**Defect formation energy and gap between filled and empty levels across a set of tellurium vacancies**

The values in this table were calculated, not taken from elsewhere: defect formation energy and gap between filled and empty levels for 20 tellurium vacancies, from rev-vdW-DF2 runs in Quantum ESPRESSO.

| crystal | crystal structure | defect | defect formation energy (eV) | gap between filled and empty levels (eV) |
|---|---|---|---|---|
| W2Te3Se | P3m1 | Te vacancy (site 3 of 3), cell of 23 atoms | 2.4 | 0.24 |
| WMo3Te8 | Pmm2 | Te vacancy (site 3 of 4), cell of 23 atoms | 2.8 | 0.15 |
| W2TeSe3 | P3m1 | Te vacancy, cell of 23 atoms | 1.9 | 0.52 |
| WTeSe | P-6m2 | Te vacancy, cell of 23 atoms | 2.1 | 0.33 |
| SnBiSbTe4 | R3m | Te vacancy (next to 3 Sb and 3 Sn), cell of 27 atoms | 2.0 | 0.15 |
| Ge2BiSb3Te8 | Pm | Te vacancy (site 6 of 8), cell of 27 atoms | 1.5 | 0.20 |
| Ge2Sb2Te5 | P-3m1 | Te vacancy (next to 3 Ge and 3 Sb), cell of 35 atoms | 2.0 | 0.00 |
| GeSnTeS | R3m | Te vacancy, cell of 27 atoms | 2.1 | 0.00 |
| Ge2SbAsTe5 | P3m1 | Te vacancy (next to 3 Sb), cell of 35 atoms | 1.4 | 0.00 |
| W4Te7Se | Pm | Te vacancy (site 6 of 7), cell of 23 atoms | 2.6 | 0.30 |
| MoTeSe | P6_3mc | Te vacancy, cell of 23 atoms | 2.4 | 0.17 |
| ScGe2SbTe5 | P3m1 | Te vacancy (next to 6 Ge), cell of 35 atoms | 2.5 | 0.32 |
| WMoTeS3 | P3m1 | Te vacancy, cell of 23 atoms | 1.5 | 0.11 |
| MgSnTeS | R3m | Te vacancy, cell of 27 atoms | 1.5 | 0.30 |
| Mo2Te3Se | P3m1 | Te vacancy (site 1 of 3), cell of 23 atoms | 2.6 | 0.18 |
| Ge4SnTe4Se | R3m | Te vacancy (site 1 of 4), cell of 29 atoms | 2.5 | 0.00 |
| WMo3Te4Se4 | Pm | Te vacancy (site 2 of 4), cell of 23 atoms | 2.8 | 0.06 |
| WTe2 | P6_3/mmc | Te vacancy, +2.4% biaxial strain in the (0001) plane, cell of 23 atoms | 3.2 | 0.26 |
| Mo2TeS3 | P3m1 | Te vacancy, cell of 23 atoms | 1.5 | 0.11 |
| WMoTe3S | P3m1 | Te vacancy (site 1 of 3), cell of 23 atoms | 2.3 | 0.12 |

For the 6 crystals that contain germanium, the gap between filled and empty levels averaged 0.09 eV, compared with 0.21 eV for the remaining ones. Plotting the defect formation energy against the gap between filled and empty levels for these crystals gave no clear pattern. All defects were treated as neutral, with energies referenced to exchanging atoms with the pure elements.